# Lattice parameter c, maximum atomic spin moment and density of crystals of space group R-3c that contain oxygen

For 12 crystals of space group R-3c that contain oxygen, lattice parameter c, maximum atomic spin moment and density were calculated with PBEsol, using the unnamed code. The results are tabulated below.

| crystal | c (Å) | max. spin moment of an atom (μB) | density (g/cm³) |
|---|---|---|---|
| NiCO3 | 14.48 | 1.58 | 4.510 |
| VBO3 | 14.38 | 1.55 | 4.156 |
| Gd2O3 | 15.09 | 6.77 | 8.050 |
| ScTiO3 | 12.86 | 0.54 | 4.391 |
| LaMnO3 | 13.19 | 3.09 | 6.981 |
| MnCO3 | 15.45 | 4.17 | 3.783 |
| FeBO3 | 14.41 | 3.74 | 4.253 |
| Mn2O3 | 13.51 | 1.68 | 5.977 |
| Fe2O3 | 13.19 | 0.85 | 6.312 |
| FeCO3 | 14.89 | 3.37 | 4.098 |
| CrBO3 | 14.17 | 2.41 | 4.312 |
| V2O3 | 14.23 | 0.80 | 5.315 |

Crystals with a larger maximum atomic spin moment mostly have a larger lattice parameter c as well. An exception: LaMnO3 has a larger maximum atomic spin moment than VBO3 (3.09 μB, 1.55 μB), while its lattice parameter c of 13.19 Å is smaller than the 14.38 Å of VBO3.